The table below gives the minimum optical phonon frequency, maximum zone-centre phonon frequency without LO shift and density for 11 crystals of space group I4mm that contain sulfur. All values were obtained from PET-OMAD-S calculations carried out in UPET 0.3.1.

```
crystal     min. optical phonon at Γ (cm⁻¹)  max. phonon at Γ, no LO shift (cm⁻¹)  density (g/cm³)
Mg4PbSe2S3                             22.2                                 341.8             4.34
CdSnPbS3                              -27.8                                 260.3             6.36
VMoS5                                 -29.1                                 527.2             2.49
SnPb4Te2S3                            -30.6                                 202.8             7.61
MgSnPbS3                              -43.0                                 324.3             5.42
TaVS5                                 -44.3                                 511.8             3.02
HgSnPb3S5                             -58.6                                 259.7             7.51
CdSnPb3S5                             -59.9                                 262.0             6.93
MgSnPb3S5                             -91.7                                 322.7             6.39
Mo2TeSO12                            -108.0                                1192.7             3.79
ZnSnPb3S5                            -140.9                                 320.1             6.71
```

The highest maximum zone-centre phonon frequency without LO shift in the table belongs to Mo2TeSO12 (1192.7 cm⁻¹) and the lowest maximum zone-centre phonon frequency without LO shift to SnPb4Te2S3 (202.8 cm⁻¹). For the majority of entries, a crystal whose density is higher than that of another has a lower maximum zone-centre phonon frequency without LO shift. This trend is not without exceptions. ZnSnPb3S5 has a higher density than CdSnPbS3 (6.71 g/cm³ against 6.36 g/cm³), yet its maximum zone-centre phonon frequency without LO shift is higher (320.1 cm⁻¹ against 260.3 cm⁻¹). In the table of phonon frequencies, negative entries denote imaginary frequencies, which indicate that the structure is not stable in this form.